### Table of effective electron mass and minimum direct gap for crystals of four elements

For 6 crystals of four elements, we calculated the effective electron mass and minimum direct gap with r2SCAN in Quantum ESPRESSO, and the results are gathered in the table below. Before these calculations, the structures were relaxed with a different method, PBE+D3(BJ).

```
crystal     structure  electron mass (mₑ)  minimum direct gap (eV)
SrZrI2O2         P4mm                 0.8                    2.550
BaZrI2O2         P4mm                 0.7                    2.246
AlB5P3N3           Cm                 0.5                    1.350
ZrTi3N4Cl4       Cmm2                 0.5                    1.198
AlB3PN3          Pmm2                 0.5                    1.821
HfTi3N4Cl4       Cmm2                 0.5                    1.156
```

The largest minimum direct gap in the table belongs to SrZrI2O2 (2.550 eV). The smallest minimum direct gap belongs to HfTi3N4Cl4 (1.156 eV). There is a general tendency for the minimum direct gap to be larger in crystals whose effective electron mass is larger. The 3 crystals that contain zirconium have a mean minimum direct gap of 1.998 eV, while the others have a mean of 1.442 eV.